Young's modulus and longitudinal speed of sound of crystals that contain molybdenum

The Young's modulus and longitudinal speed of sound shown below for 13 crystals that contain molybdenum were calculated with PBEsol, with every run done in the unnamed code.

\begin{tabular}{lrr}
\hline
crystal & Young's modulus (GPa) & longitudinal speed of sound (km/s) \\
\hline
WMo3 (Fm-3m) & 341.8 & 6.0 \\
NbMoN2 (P-6m2) & 507.6 & 8.4 \\
NbMo3CN3 (P3m1) & 615.4 & 8.9 \\
MoSiC2 (R3m) & 257.3 & 8.1 \\
Al4CuMo (I4/mmm) & 177.2 & 7.0 \\
VMoN2 (P-6m2) & 598.2 & 9.3 \\
Nb5MoN6 (P-31m) & 519.0 & 8.5 \\
NbMo2N3 (P6\_322) & 548.7 & 8.5 \\
WMo (CsCl type) & 373.0 & 5.7 \\
Ti3MoSi4 (Pmm2) & 204.5 & 7.3 \\
TiMo3CN3 (P3m1) & 602.7 & 9.1 \\
Nb2Mo (I4/mmm) & 168.4 & 5.6 \\
Ti3Al2Mo (P-3m1) & 181.3 & 6.8 \\
\hline
\end{tabular}

On the whole, the higher the longitudinal speed of sound, the higher the Young's modulus. The rule does not hold for every pair. Although Al4CuMo has the higher longitudinal speed of sound (7.0 km/s, compared with 5.7 km/s for WMo), its Young's modulus of 177.2 GPa is lower than the 373.0 GPa of WMo.

Likewise, VMoN2 has a higher longitudinal speed of sound than NbMo3CN3 (9.3 km/s and 8.9 km/s), and yet the Young's modulus is lower for VMoN2, with 598.2 GPa as opposed to 615.4 GPa for NbMo3CN3. NbMo3CN3 has the highest Young's modulus in the set, at 615.4 GPa, while the lowest Young's modulus belongs to Nb2Mo, at 168.4 GPa.